A comparison of lattice parameter a, density, formation energy and maximum atomic spin moment for crystals of space group P-62m that contain phosphorus

For this report, the lattice parameter a, density, formation energy and maximum atomic spin moment of 7 crystals of space group P-62m that contain phosphorus were calculated with PBEsol using VASP, and the results are collected in the following table.

| crystal | a (Å) | density (g/cm³) | formation energy (eV/atom) | max. spin moment of an atom (μB) |
|---|---|---|---|---|
| MnAgP | 6.585 | 7.16 | 0.1849 | 3.4 |
| MnAuP | 6.742 | 10.34 | 0.1324 | 3.3 |
| MnCoP | 5.769 | 7.39 | -0.6901 | 2.6 |
| Mn2P | 5.999 | 7.00 | -0.5905 | 2.5 |
| Fe2P | 5.716 | 7.38 | -0.5630 | 2.1 |
| FeCoP | 5.648 | 7.68 | -0.6444 | 1.8 |
| MnCuP | 5.967 | 7.29 | -0.2127 | 1.6 |

There is a tendency in the table for a higher formation energy to go together with a larger lattice parameter a, even if not every crystal fits it. Not all crystals fit this pattern, as the case of MnAgP and MnAuP shows: the formation energy of MnAgP is higher (0.1849 eV/atom against 0.1324 eV/atom), while its lattice parameter a is smaller (6.585 Å against 6.742 Å). The formation energy ranges from -0.6901 eV/atom for MnCoP, which has the lowest formation energy, up to 0.1849 eV/atom for MnAgP, which has the highest formation energy.